The table lists 10 point defects in crystals that contain tin with their substitution energy and distance to the site's neighbours, calculated with MACE-MPA-0 in MACE 0.3.16.

```
crystal	crystal structure	defect	substitution energy (eV)	mean distance to neighbours (Å)
Ta3Sn	Pm-3n	Ti-doped, cell of 32 atoms	-0.418	3.078
Au5Sn	R32	Cd-doped, cell of 24 atoms	-0.290	2.972
Ge7Sn	Cm	Ga-doped, cell of 32 atoms	-0.118	2.473
ScAgSn	P-62m	Al-doped, cell of 27 atoms	0.108	2.799
Ag6SnSb	Pmm2	Zn-doped, cell of 32 atoms	0.126	2.946
MgCu4Sn	F-43m	Ti-doped, cell of 24 atoms	0.422	2.940
CdSnP2	R3m	Bi-doped, cell of 28 atoms	0.528	2.816
SnSiO4	Cmmm	Sb-doped, cell of 24 atoms	1.401	2.034
Cu2ZnSnS4	I-42m	Rh-doped, cell of 32 atoms	1.680	2.336
TiSiGeSnO8	Imm2	N-doped, cell of 36 atoms	4.405	1.897
```

Distance to the site's neighbours: maximum for Ti-doped Ta3Sn (3.078 Å), minimum for N-doped TiSiGeSnO8 (1.897 Å). As a rule, the substitution energy falls as the distance to the site's neighbours rises in this table. Ti-doped MgCu4Sn and Ga-doped Ge7Sn run against this. Ti-doped MgCu4Sn has the larger distance to the site's neighbours (2.940 Å against 2.473 Å), but its substitution energy, 0.422 eV, is higher than the −0.118 eV of Ga-doped Ge7Sn.